## Table of effective electron mass and minimum direct gap for crystals that contain yttrium

The following table holds calculated values of the effective electron mass and minimum direct gap for 14 crystals that contain yttrium. The calculations were done with r2SCAN in GPAW. Structural relaxation had been carried out beforehand with PBEsol. It cannot be concluded from these calculations that all of the crystals can be made. Some of them have so far existed only on paper.

| crystal | electron mass (mₑ) | minimum direct gap (eV) |
|---|---|---|
| Cs2NaYCl6 (Fm-3m) | 1.380 | 5.68 |
| YPS4 (I-4) | 1.362 | 2.51 |
| Y2GaBN4 (Pm) | 0.902 | 2.27 |
| LaYH2O4 (Pm) | 0.613 | 4.64 |
| YTlTe2 (R-3m) | 0.575 | 1.43 |
| YBiH2O4 (Pm) | 0.512 | 3.60 |
| YScInN3 (P3m1) | 0.493 | 2.45 |
| CaY2Se4 (spinel) | 0.488 | 2.55 |
| YAlO3 (cubic perovskite) | 0.471 | 4.01 |
| YAl2InO6 (P-3m1) | 0.440 | 3.64 |
| YAlO3 (P6_3/mmc) | 0.418 | 4.75 |
| YAlGa2O6 (R3) | 0.357 | 4.15 |
| YScAlN3 (P3m1) | 0.309 | 1.93 |
| YGa4InN6 (Cm) | 0.166 | 1.73 |

The largest minimum direct gap in the table is found for Cs2NaYCl6 (5.68 eV), and the smallest for YTlTe2 (1.43 eV). No clear tendency is found when the minimum direct gap is compared with the effective electron mass in this set.